### Maximum gap near the Fermi level and maximum atomic spin moment of point defects in crystals that contain hafnium: calculated values

The following table presents the maximum gap near the Fermi level and maximum atomic spin moment of 8 point defects in crystals that contain hafnium, as calculated with r2SCAN+rVV10 using VASP 6.6.1. The crystal structures used in these calculations had previously been relaxed with r2SCAN.

| crystal | crystal structure | defect | max. gap near the Fermi level (eV) | max. spin moment of an atom (μB) |
|---|---|---|---|---|
| HfTi2Si3C6 | P31m | Ti vacancy, cell of 35 atoms | 0.411 | 0.3 |
| HfVO4 | Pmn2_1 | Bi-doped, cell of 24 atoms | 0.609 | 1.0 |
| Hf2N2O | I4/mmm | N interstitial, cell of 26 atoms | 1.208 | 0.4 |
| HfSi4C5 | I-4 | B-doped, cell of 40 atoms | 1.580 | 0.2 |
| HfSn3O8 | C222 | 4.17% N | 2.027 | 0.6 |
| HfTiO4 | I-4m2 | Hf vacancy, cell of 29 atoms | 2.356 | 1.1 |
| HfO2 | P2_1/c | 12.5% N | 2.626 | 0.5 |
| Mg2Hf3O8 | P6_3mc | Hf vacancy, cell of 25 atoms | 4.576 | 0.0 |

Within this table, the maximum atomic spin moment and the maximum gap near the Fermi level show no clear relation to each other. Of all the entries, the Hf vacancy in Mg2Hf3O8 shows the largest maximum gap near the Fermi level (4.576 eV), while the Ti vacancy in HfTi2Si3C6 shows the smallest maximum gap near the Fermi level (0.411 eV).